## Results for films that contain phosphorus: work function, density of states near the Fermi level and surface energy

Listed in the table are the work function, density of states near the Fermi level and surface energy of 17 films that contain phosphorus, computed with PBEsol using the VASP code.

```
crystal          crystal structure    film  work function (eV)  DOS within 0.2 eV of the Fermi level (states/eV per atom)  surface energy (J/m²)
GaInP2(11-20)                 R-3m   3.7 Å               4.749                                                      0.302                  0.554
Ta2BP(11-20)                  R-3m  10.0 Å               4.497                                                      0.377                  2.706
MgNi2P(100)                   Pnma  12.8 Å               3.511                                                      0.411                  1.643
LaNiBP(100)                 P4/nmm  10.1 Å               3.498                                                      0.434                  1.262
NiBiP(100)                  Pca2_1   9.0 Å               4.194                                                      0.447                  0.406
WP(100)                       Pnma  11.4 Å               4.998                                                      0.469                  2.498
LuYPCl(11-20)                  R3m   7.8 Å               3.078                                                      0.516                  1.147
NbP(11-20)                 WC type   9.9 Å               4.075                                                      0.542                  2.627
Ba2P(10-11)                   R-3m  11.7 Å               2.005                                                      0.548                  0.388
Ca2P(10-11)                   R-3m  14.2 Å               2.610                                                      0.550                  0.573
Ta2Mo2AsP3(010)                 Cm   6.6 Å               4.693                                                      0.571                  2.593
NaMnP(100)                  P4/nmm   7.4 Å               3.302                                                      0.647                  1.158
ZrNiP2(100)                 P4/nmm   7.2 Å               4.543                                                      0.661                  1.840
Hf3P2(010)                    Pnma   7.1 Å               3.833                                                      0.695                  2.276
Mn2CoNiP2(100)              Pmn2_1   6.8 Å               4.655                                                      0.734                  2.312
VP(10-10)                NiAs type  13.4 Å               4.811                                                      0.798                  1.907
BaNi2AsP(100)                 I4mm   7.9 Å               3.695                                                      0.836                  0.858
```

BaNi2AsP(100) stands out with the highest density of states near the Fermi level in the table (0.836 states/eV per atom), while the lowest density of states near the Fermi level belongs to GaInP2(11-20) (0.302 states/eV per atom). We looked for a connection between surface energy and density of states near the Fermi level in these data but found none that is clear.